Calculated mean nearest-neighbour distance, minimum direct gap and formation energy of crystals that contain nitrogen

The values below are mean nearest-neighbour distance, minimum direct gap and formation energy of 12 crystals that contain nitrogen, computed with vdW-DF as implemented in SIESTA 5.4.2.

| crystal | mean nearest-neighbour distance (Å) | minimum direct gap (eV) | formation energy (eV/atom) |
|---|---|---|---|
| AlBN2 (Cmm2) | 1.5548 | 2.7 | −1.0665 |
| AlBN2 (P3m1) | 1.6636 | 5.1 | −1.2018 |
| Ti2CN4 (P-3m1) | 1.6746 | 1.4 | −1.0816 |
| Hf2CN4 (P-3m1) | 1.7455 | 2.8 | −1.3528 |
| Si3N4 (P6_3/m) | 1.7579 | 4.5 | −1.1523 |
| Zr2CN4 (P-3m1) | 1.7586 | 2.3 | −1.3316 |
| Si3N4 (I-43d) | 1.7701 | 4.3 | −1.0642 |
| ZnSiN2 (R3m) | 1.8084 | 0.7 | −0.6296 |
| Si3N4 (Fd-3m) | 1.8352 | 3.4 | −0.9863 |
| MgSi2GeN4 (I-4) | 1.9038 | 1.4 | −0.7501 |
| ScN (rock salt) | 2.2788 | 1.1 | −2.2179 |
| Sc4In3N7 (R3m) | 2.3131 | 1.4 | −1.1563 |

Of all entries, ZnSiN2 has the highest formation energy, −0.6296 eV/atom, and ScN the lowest, −2.2179 eV/atom. Sorting by minimum direct gap gives no clear order in formation energy. The series Ti2CN4 −1.0816 eV/atom, Zr2CN4 −1.3316 eV/atom, Hf2CN4 −1.3528 eV/atom changes only one element, down its group, and the formation energy decreases each time.